The table listed the mean nearest-neighbour distance and minimum direct gap of 14 films that contain copper, calculated with r2SCAN in the unnamed code.

```
crystal,crystal structure,film,mean nearest-neighbour distance (Å),minimum direct gap (eV)
Al2CuAgTe4(100),I-42m,15.2 Å,2.58,0.9
CuI(110),zinc blende,14.8 Å,2.57,1.9
In2CuAgTe2Se2(100),C2,15.2 Å,2.55,1.0
CaCuP(11-20),P6_3/mmc,4.0 Å,2.40,1.2
Mg2InCuS4(100),I-42m,8.4 Å,2.39,1.5
Al2CuAsSe2(100),I-4m2,7.9 Å,2.38,0.4
Cu2GeSe3(010),Cc,11.9 Å,2.37,0.3
HfCu2Se3(110),C2/m,3.7 Å,2.36,1.4
CuGeAsSe(11-20),R3m,3.9 Å,2.34,1.2
Cu2SiS3(110),Cmc2_1,16.3 Å,2.16,1.7
CaCu2O3(100),Pmmn,8.1 Å,1.91,0.5
AlInCu2O4(11-20),P-3m1,4.7 Å,1.85,0.6
Cu2O(311),Pn-3m,5.1 Å,1.84,0.9
CuPbAsO4(010),P-1,11.4 Å,1.81,2.3
```

No crystal in the table exceeded Al2CuAgTe4(100) in mean nearest-neighbour distance, which came to 2.58 Å, and none fell below CuPbAsO4(010), at 1.81 Å. The minimum direct gap and the mean nearest-neighbour distance showed no evident connection among these crystals.